### Calculated minimum direct gaps for crystals that contain oxygen

This table reports the minimum direct gaps of 8 crystals that contain oxygen, calculated with LDA+U using GPAW 26.7.0. The geometries used here come from an earlier relaxation with PBEsol. Mean atomic masses were obtained from the formulas and are not outputs of the calculations.

```
crystal	structure	minimum direct gap (eV)	mean atomic mass (u)
Li3Al2GaO6	C2/m	5.396	20.04
AlCuSi2O6	C2/c	3.215	24.27
Ba2CuClO2	R-3m	2.901	67.61
Ba2AgClO2	R-3m	2.663	75.00
Sr2PtTeO6	C2/m	2.096	59.39
ZrCu2WO6	R-3	1.041	49.81
GaCuW2O8	P2	0.951	52.41
Nb2O5	I4/mmm	0.743	37.97
```

No clear relation between the mean atomic mass and the minimum direct gap is apparent in this table. Among these crystals, Li3Al2GaO6 has the largest minimum direct gap, 5.396 eV, and Nb2O5 the smallest minimum direct gap, 0.743 eV.